# Calculated substitution energy and change in volume per atom of yttrium-doped crystals

Below are 10 yttrium-doped crystals with their substitution energy and change in volume per atom. Each value was computed in SevenNet 0.13.0 at the SevenNet-0 level.

```
crystal     crystal structure                     defect  substitution energy (eV)  change in volume (%)
HfO2                   P2_1/c  Y-doped, cell of 24 atoms                      2.43                 2.865
Ta                        bcc  Y-doped, cell of 32 atoms                      1.76                 1.522
Zr3HfO8                 I-42m  Y-doped, cell of 24 atoms                      1.45                 2.953
LiSc2Pt               Heusler  Y-doped, cell of 32 atoms                      0.32                 1.685
ZrN                 rock salt  Y-doped, cell of 32 atoms                      0.07                 1.006
La2O3                    Ia-3  Y-doped, cell of 40 atoms                     -0.03                -1.059
Sr2Ca2SiGe             Pmn2_1  Y-doped, cell of 24 atoms                     -0.19                -0.453
SrAl2Si2                P-3m1  Y-doped, cell of 30 atoms                     -0.27                -2.312
SrPd2Ge2               I4/mmm  Y-doped, cell of 25 atoms                     -0.34                -2.112
BaSrO2                 P4/mmm  Y-doped, cell of 32 atoms                     -2.27                -2.782
```

The substitution energy is highest for Y-doped HfO2 and lowest for Y-doped BaSrO2. The two values are 2.43 eV and -2.27 eV. A larger change in volume per atom usually goes with a higher substitution energy in this table. Y-doped Zr3HfO8 goes against this. Its change in volume per atom is larger than that of Y-doped HfO2 (2.953 % against 2.865 %). Yet its substitution energy is lower (1.45 eV against 2.43 eV). Mean substitution energy: -0.77 eV for the 4 crystals that contain strontium, 1.00 eV for the others. Defect energies here are for neutral defects. Atoms are exchanged with the pure elements.